# Calculated ionisation energy and minimum direct gap of films that contain sodium

I run SCAN calculations in VASP 6.6.1 for 8 films that contain sodium, and the table shows the resulting ionisation energy and minimum direct gap. I relaxed the crystal structures beforehand with r2SCAN, a different method from the one behind these values.

<table>
<tr><th>crystal</th><th>crystal structure</th><th>film</th><th>ionisation energy (eV)</th><th>minimum direct gap (eV)</th></tr>
<tr><td>NaLaO2(11-20)</td><td>R-3m</td><td>7.2 Å</td><td>3.863</td><td>3.0</td></tr>
<tr><td>NaReO4(101)</td><td>I4_1/a</td><td>9.8 Å</td><td>7.452</td><td>4.1</td></tr>
<tr><td>NaLaTe2(10-10)</td><td>R-3m</td><td>7.9 Å</td><td>5.471</td><td>2.0</td></tr>
<tr><td>NaAgCl2(001)</td><td>–</td><td>11 Å, Na at the surface</td><td>5.006</td><td>3.6</td></tr>
<tr><td>NaSbO2(110)</td><td>C2/c</td><td>9.2 Å</td><td>4.213</td><td>2.2</td></tr>
<tr><td>NaHO(010)</td><td>P2_1/m</td><td>5.1 Å</td><td>4.462</td><td>3.0</td></tr>
<tr><td>NaIO4(001)</td><td>I4_1/a</td><td>5.9 Å</td><td>8.661</td><td>2.9</td></tr>
<tr><td>NaBeAs(11-20)</td><td>P6_3/mmc</td><td>3.8 Å</td><td>4.330</td><td>2.1</td></tr>
</table>

In this table, the ionisation energy does not follow the minimum direct gap in any clear way. NaLaTe2(10-10) has the smallest minimum direct gap, 2.0 eV, and NaReO4(101) the largest, 4.1 eV.